This table lists minimum direct gap, electron affinity and ionisation energy for 11 films that contain indium, all calculated with LDA in CP2K. All structures had already been relaxed with PBE before these calculations.

```
crystal	crystal structure	film	minimum direct gap (eV)	electron affinity (eV)	ionisation energy (eV)
AlIn2AsP2(11-20)	P3m1	4.2 Å	1.94	3.811	5.70
Al3In3Sb2AsP3(10-10)	P31m	18.9 Å	0.51	4.245	4.60
In2O3(0001)	R-3c	7.4 Å	1.40	5.672	7.08
ScZnInO4(11-20)	R3m	5.2 Å	1.52	4.240	5.76
InP(110)	–	8 Å, P at the surface	1.10	4.311	5.41
Al5InN6(10-10)	P31m	14.4 Å	2.47	3.805	6.28
In2SeS(100)	Pmn2_1	8.2 Å	1.16	4.628	5.78
AlInO3(11-20)	R3c	7.8 Å	1.56	5.351	6.91
GaIn3Sb4(010)	Cm	9.3 Å	0.68	4.136	4.74
In2SbP(110)	–	8 Å, Sb at the surface	0.53	3.912	4.45
Al2GaIn2Sb5(100)	Imm2	9.1 Å	0.86	4.064	4.88
```

There's a general trend here: the higher the ionisation energy, the larger the minimum direct gap, more or less. It doesn't hold for In2O3(0001) compared with AlIn2AsP2(11-20). Its ionisation energy is higher (7.08 eV against 5.70 eV), yet its minimum direct gap, at 1.40 eV, is smaller than that of AlIn2AsP2(11-20), at 1.94 eV.

Of the crystals listed, 4 contain antimony. Their minimum direct gap averages 0.65 eV, against 1.59 eV for the remaining ones. The range of minimum direct gap runs from 0.51 eV for Al3In3Sb2AsP3(10-10) up to 2.47 eV for Al5InN6(10-10).